**Computed work function and density of states near the Fermi level for films that contain platinum**

This memo covers 15 films that contain platinum. Their work function and density of states near the Fermi level come from PBE calculations run in SIESTA and are given in the table that follows. Before these calculations, all structures had been relaxed with LDA.

| crystal | crystal structure | film | work function (eV) | DOS within 0.2 eV of the Fermi level (states/eV per atom) |
|---|---|---|---|---|
| CuPt(10-11) | R-3m | 9.2 Å | 5.2 | 0.72 |
| Co3Pd2PtO6(100) | – | 13 Å, O at the surface | 5.1 | 0.45 |
| Co3Pd2PtSO5(100) | – | 13 Å, S at the surface | 5.1 | 0.36 |
| Pt2TeSeS2(010) | Cm | 7.5 Å | 5.1 | 0.56 |
| Co3Pd2PtSeO5(100) | – | 13 Å, Se at the surface | 4.9 | 0.39 |
| NiPtSi2(110) | P4mm | 9.2 Å | 4.7 | 0.21 |
| FeCoNiPt(110) | P4mm | 5.5 Å | 4.7 | 1.08 |
| PdPtSi2(100) | Pmn2_1 | 5.3 Å | 4.6 | 0.43 |
| Al5Ni2Cu2Pt(11-20) | P3m1 | 7.9 Å | 4.4 | 0.39 |
| PtW3Si3Ge2(100) | – | 12 Å, Pt at the surface | 4.2 | 0.54 |
| Zn3Al8In4Pt3(100) | – | 9 Å, In at the surface | 4.0 | 0.48 |
| Zn3Al8Ga4Pt3(100) | – | 9 Å, Ga at the surface | 3.9 | 0.35 |
| ZnAl4Pt(100) | – | 9 Å, Al at the surface | 3.9 | 0.40 |
| Zn3Al8Tl4Pt3(100) | – | 9 Å, Tl at the surface | 3.8 | 0.45 |
| Zr4ZnPt(100) | C2/m | 10.7 Å | 2.9 | 1.13 |

Of the crystals listed, CuPt(10-11) has the largest work function (5.2 eV) and Zr4ZnPt(100) has the smallest work function (2.9 eV). In this table, density of states near the Fermi level and work function show no clear relation to each other. Group the rows into the 5 crystals that contain zinc and the rest. The first group has a mean work function of 3.7 eV, the second a mean of 4.8 eV.